### Films that contain aluminium: mean nearest-neighbour distance, work function and surface energy

Below are mean nearest-neighbour distance, work function and surface energy for 7 films that contain aluminium. The values come from PBEsol calculations run in GPAW 26.7.0.

```
crystal        crystal structure    film  mean nearest-neighbour distance (Å)  work function (eV)  surface energy (J/m²)
Mn2AlW(110)              Heusler   8.3 Å                                2.488                 4.9                    2.9
AlFeCo2(110)             Heusler   4.0 Å                                2.357                 4.8                    2.6
Hf2Al3(100)                 Fdd2   4.7 Å                                2.803                 4.4                    1.9
Al2Cu3(001)                 C2/m  10.3 Å                                2.453                 4.5                    1.5
ZnAl4Ni(100)                I422   6.0 Å                                2.402                 4.4                    1.2
Al2Cu(100)                  C2/m  11.9 Å                                2.552                 4.2                    1.2
AlB2AsP2(010)               Imm2   3.4 Å                                1.990                 4.1                    0.8
```

Sorting by surface energy brings out a trend. A higher surface energy generally means a larger work function. Hf2Al3(100) and Al2Cu3(001) go against this. Hf2Al3(100) has the higher surface energy (1.9 J/m² against 1.5 J/m²), yet its work function is smaller: 4.4 eV against 4.5 eV. 2.9 J/m² for Mn2AlW(110) is the highest surface energy listed. The lowest is 0.8 J/m², for AlB2AsP2(010).